Table of surface energy and mean nearest-neighbour distance for films with (11-20) faces that contain phosphorus

The following table gives surface energy and mean nearest-neighbour distance for 10 films with (11-20) faces that contain phosphorus. Each value is a calculated one. The method is MACE-MPA-0+D3(BJ), and the program is MACE 0.3.16.

| crystal | crystal structure | film | surface energy (J/m²) | mean nearest-neighbour distance (Å) |
|---|---|---|---|---|
| Al2PN(11-20) | P3m1 | 5.2 Å | 1.2 | 1.96 |
| AlP(11-20) | wurtzite | 5.8 Å | 1.0 | 2.32 |
| Al3As2P(11-20) | P3m1 | 8.0 Å | 0.9 | 2.38 |
| Ga4InP5(11-20) | R3m | 3.9 Å | 0.8 | 2.33 |
| CaCdGeP2(11-20) | P6_3mc | 5.9 Å | 0.8 | 2.52 |
| GaIn2P3(11-20) | P3m1 | 10.1 Å | 0.8 | 2.44 |
| AsP(11-20) | R3m | 10.9 Å | 0.8 | 2.33 |
| GaInP2(11-20) | P3m1 | 8.0 Å | 0.7 | 2.39 |
| Ga2In3As3P2(11-20) | R3m | 8.4 Å | 0.7 | 2.47 |
| Al2SbP(11-20) | P3m1 | 8.2 Å | 0.7 | 2.41 |

In most cases, a higher surface energy comes with a smaller mean nearest-neighbour distance. CaCdGeP2(11-20) and GaInP2(11-20) break the pattern. The surface energy is 0.8 J/m² for CaCdGeP2(11-20) and 0.7 J/m² for GaInP2(11-20). The mean nearest-neighbour distance is 2.52 Å for CaCdGeP2(11-20) and 2.39 Å for GaInP2(11-20), so that of CaCdGeP2(11-20) is larger.